# Computed values for films with (010) faces: minimum direct gap and ionisation energy

The table lists the minimum direct gap and ionisation energy of 18 films with (010) faces. The values were calculated with WC in GPAW. The calculations used structures relaxed beforehand with PBEsol.

\begin{tabular}{lrrrr}
\hline
crystal & crystal structure & film & minimum direct gap (eV) & ionisation energy (eV) \\
\hline
HfO2(010) & P2\_1/c & 10.3 Å & 1.923 & 3.621 \\
Si5Sn(010) & Imm2 & 17.8 Å, H-capped & 0.496 & 4.174 \\
ScAlInN3(010) & Imm2 & 6.7 Å & 1.514 & 4.458 \\
Sb4Te3Se3(010) & C2/m & 4.1 Å & 1.377 & 4.631 \\
AlGaPN(010) & Cm & 8.7 Å & 0.828 & 4.805 \\
Ga3InSbAs3(010) & Cm & 10.4 Å & 0.703 & 4.843 \\
GaIn2As2P(010) & Cm & 4.2 Å & 1.737 & 5.161 \\
Mg2ZnHg2Te5(010) & Cm & 6.8 Å & 1.495 & 5.245 \\
Ga2InP3(010) & Imm2 & 17.7 Å & 1.365 & 5.262 \\
AlGaInP3(010) & Cm & 7.9 Å & 1.516 & 5.425 \\
Al2GaP3(010) & Imm2 & 17.4 Å & 1.590 & 5.548 \\
Ta2O5(010) & Cmmm & 13.0 Å & 1.683 & 5.670 \\
MgCd2HgSe4(010) & Cm & 10.7 Å & 1.261 & 5.710 \\
Si2GeN4(010) & P2\_1/m & 7.4 Å & 0.986 & 5.710 \\
Cd3Se2S(010) & Imm2 & 19.1 Å & 0.994 & 5.739 \\
HfTiSe4(010) & Pc & 6.5 Å & 1.022 & 5.983 \\
GeSnO4(010) & Cmmm & 9.8 Å & 0.875 & 7.099 \\
TiO2(010) & Pbca & 4.6 Å & 3.324 & 8.137 \\
\hline
\end{tabular}

No clear link between the minimum direct gap and the ionisation energy appears in these data.